## Computed mean nearest-neighbour distance, minimum direct gap, formation energy and effective hole mass for a set of crystals of four elements

The table below summarises the mean nearest-neighbour distance, minimum direct gap, formation energy and effective hole mass of 13 crystals of four elements. All values were obtained from PBEsol calculations performed in VASP 6.6.1.

| crystal | mean nearest-neighbour distance (Å) | minimum direct gap (eV) | formation energy (eV/atom) | hole mass (mₑ) |
|---|---|---|---|---|
| Cs2BaV4O12 (P4/mmm) | 1.90 | 2.71 | -2.5614 | 2.8 |
| ScHf2AuO6 (Pmm2) | 2.01 | 1.81 | -2.7555 | 1.9 |
| Cd2AgBiO4 (Pmc2_1) | 2.16 | 0.97 | -0.8035 | 1.5 |
| AlCdSbS4 (I-4) | 2.36 | 1.46 | -0.5144 | 0.8 |
| MgZnAl4S8 (F-43m) | 2.37 | 2.44 | -1.1489 | 0.7 |
| LuScAl2O6 (P4/mmm) | 1.96 | 2.56 | -3.0985 | 0.7 |
| TaNbCu6Se8 (P-42m) | 2.43 | 1.65 | -0.4867 | 0.6 |
| Sr10As5Br4Cl (R-3m) | 3.10 | 1.31 | -1.6527 | 0.5 |
| GaBPN (P3m1) | 1.77 | 0.44 | -0.4848 | 0.4 |
| Ga3In2BN6 (P3m1) | 1.88 | 0.65 | -0.2343 | 0.4 |
| Al3Ga2As3P2 (Imm2) | 2.41 | 1.28 | -0.4225 | 0.2 |
| Al2Ga5As4P3 (R3m) | 2.40 | 1.01 | -0.3829 | 0.2 |
| Cs4SnPb3Br12 (Im-3m) | 3.15 | 1.07 | -1.3916 | 0.1 |

The minimum direct gap is largest for Cs2BaV4O12, at 2.71 eV, and smallest for GaBPN, at 0.44 eV. The formation energy and the minimum direct gap broadly move in opposite directions: where the former is higher, the latter is usually smaller. One exception is TaNbCu6Se8 relative to Cs4SnPb3Br12. The formation energy is -0.4867 eV/atom for TaNbCu6Se8 and -1.3916 eV/atom for Cs4SnPb3Br12, but the minimum direct gap of TaNbCu6Se8, 1.65 eV, is larger than the 1.07 eV of Cs4SnPb3Br12. A second counter-example is provided by Al3Ga2As3P2 and Cd2AgBiO4, where Al3Ga2As3P2 has the higher formation energy (-0.4225 eV/atom and -0.8035 eV/atom, respectively) but its minimum direct gap is larger (1.28 eV and 0.97 eV, respectively).